Crystals of four elements: band gap and refractive index at 193 nm

The band gap and refractive index at 193 nm given here for 8 crystals of four elements were calculated, with PBEsol as the method and GPAW as the code. No calculation was needed for the mean atomic mass, which is given by the formula.

```
crystal,structure,band gap (eV),refractive index at 193 nm,mean atomic mass (u)
Ca6SiSnO2,P4/mmm,0.00,1.1,42
Sc2CuAgS4,I-4,1.29,1.8,49
Lu2NbVO8,C2,2.59,2.3,52
Cu2ZnSnS4,Ama2,0.00,2.1,55
Fe4Co2SiGe,P-4m2,0.00,1.9,55
AlGa2Ag3S6,P31m,0.94,2.3,57
LaLu2YO6,Pmn2_1,4.41,2.8,67
LuY2AlN,P4/mmm,0.00,1.3,79
```

The refractive index at 193 nm and the band gap broadly follow each other in this table: where one is higher, the other is mostly larger. Against the tendency, the band gap of Cu2ZnSnS4 is smaller than that of Sc2CuAgS4 (0.00 eV against 1.29 eV), even though Cu2ZnSnS4 has the higher refractive index at 193 nm (2.1 against 1.8).

The band gaps here come from PBEsol, which usually gives smaller values than measurement.